Bulk modulus, formation energy and transverse speed of sound for a set of crystals that contain vanadium

For 8 crystals that contain vanadium, the table shows the bulk modulus, formation energy and transverse speed of sound. These were obtained from PET-OMat-S calculations in UPET 0.3.1.

| crystal | structure | bulk modulus (GPa) | formation energy (eV/atom) | transverse speed of sound (km/s) |
|---|---|---|---|---|
| TiV2MoN4 | P3m1 | 315 | -1.0754 | 5.780 |
| Hf2Nb2VN5 | I4/mmm | 267 | -1.2849 | 3.517 |
| V4Pd5Pt3 | C2 | 199 | -0.4015 | 2.593 |
| VNiPd | Imm2 | 190 | -0.2219 | 2.741 |
| TaVP2 | Imm2 | 177 | -0.8323 | 3.583 |
| V2GaC | R3m | 162 | -0.5218 | 4.310 |
| Ta2NbVSi2 | P3m1 | 159 | 0.0260 | 1.988 |
| V3In2N | P4_132 | 155 | -0.1280 | 2.910 |

Most crystals with a higher transverse speed of sound have a lower formation energy. The rule is not strict. V2GaC does not fit the pattern when set beside Hf2Nb2VN5. Its transverse speed of sound is higher (4.310 km/s against 3.517 km/s). Its formation energy is higher (-0.5218 eV/atom against -1.2849 eV/atom).

If only the 3 crystals that contain nitrogen are counted, the mean transverse speed of sound is 4.069 km/s. The other crystals give a mean of 3.043 km/s. The transverse speed of sound is highest for TiV2MoN4, with 5.780 km/s. It is lowest for Ta2NbVSi2, with 1.988 km/s.